The table lists electron affinity, ionisation energy and minimum direct gap for 17 films with (001) faces, calculated with PBE in CP2K 2026.2. Structures: relaxed with PBEsol prior to the calculations reported here.

```
crystal	crystal structure	film	electron affinity (eV)	ionisation energy (eV)	minimum direct gap (eV)
RbCl(001)	rock salt	16.4 Å	1.1	5.968	4.824
SiGeO4(001)	C2	6.3 Å	5.2	8.037	2.858
ZnP2(001)	P4_32_12	4.6 Å	3.4	4.990	1.893
TaNO(001)	P2_1/c	7.7 Å	5.0	6.893	1.937
CaMgO4(001)	P2_1/c	5.2 Å	1.3	4.560	3.327
InSb(001)	Pa-3	7.9 Å	3.9	4.401	0.735
BiVO4(001)	I4_1/a	11.6 Å	5.1	7.191	2.109
HfTiO4(001)	P-42_1m	18.5 Å	2.6	4.940	2.353
RbLiF2(001)	C2/c	7.7 Å	0.8	6.007	5.180
CdSnO3(001)	Pnma	5.5 Å	5.4	6.277	1.025
OsSe2(001)	Pa-3	8.9 Å	4.4	4.716	0.268
YNbO4(001)	P2_1	15.8 Å	0.9	3.509	2.833
SnF2(001)	P4_12_12	6.2 Å	2.9	5.872	3.138
YGaO3(001)	C2/m	12.0 Å	4.7	6.565	1.895
Si(001)	diamond	21.7 Å, H-capped	3.9	4.802	0.853
AlGaO3(001)	C2/m	11.1 Å	4.9	6.793	1.911
GaInO3(001)	C2/m	11.8 Å	6.0	6.577	0.634
```

- A higher ionisation energy mostly goes with a larger electron affinity in this set.
- An exception is RbLiF2(001): its ionisation energy is higher than that of InSb(001) (6.007 eV against 4.401 eV), but its electron affinity is smaller (0.8 eV against 3.9 eV).
- The comparison of RbCl(001) with OsSe2(001) is also not in line with the tendency: RbCl(001) has the higher ionisation energy of the two (5.968 eV for RbCl(001), 4.716 eV for OsSe2(001)), and nevertheless its electron affinity is smaller (1.1 eV for RbCl(001), 4.4 eV for OsSe2(001)).
- Splitting the table into the 3 crystals that contain gallium and the rest gives a mean ionisation energy of 6.645 eV for the first group and 5.583 eV for the second.
- Across the table, the ionisation energy ranges from 3.509 eV for YNbO4(001) to 8.037 eV for SiGeO4(001).